We look at 7 point defects in crystals that contain carbon. Their change in volume per atom, density of states near the Fermi level and distance to the site's neighbours were calculated with PBE. The code was ABINIT 10.8.3.

| crystal | crystal structure | defect | change in volume (%) | DOS within 0.4 eV of the Fermi level (states/eV per atom) | mean distance to neighbours (Å) |
|---|---|---|---|---|---|
| Ba3C | P6_3/mcm | 16.7% Zr | −11.384 | 1.0 | 2.08 |
| TaNbC2 | P-6m2 | 25% O | −0.481 | 0.5 | 2.18 |
| Ti2CN | R-3m | 25% O | 0.442 | 0.3 | 2.20 |
| HfTi2CN2 | P3m1 | 25% Nb, +1% biaxial strain in the (0001) plane | 1.112 | 0.4 | 2.23 |
| TiC | rock salt | Hf-doped, cell of 32 atoms | 1.606 | 0.2 | 2.23 |
| WMoC2 | Pmm2 | 25% P | 10.227 | 0.2 | 2.33 |
| Si9GeC2 | P3m1 | 11.1% As | 0.237 | 0.2 | 2.41 |

The largest distance to the site's neighbours in the table belongs to Si9GeC2 with 11.1% As. The smallest belongs to Ba3C with 16.7% Zr. Sort the crystals by distance to the site's neighbours. The density of states near the Fermi level then mostly falls along the list. So a larger distance to the site's neighbours tends to go with a lower density of states near the Fermi level. Compare HfTi2CN2 with 25% Nb with Ti2CN with 25% O. HfTi2CN2 with 25% Nb has the larger distance to the site's neighbours: 2.23 Å against 2.20 Å. Its density of states near the Fermi level is higher, though: 0.4 states/eV per atom against 0.3 states/eV per atom.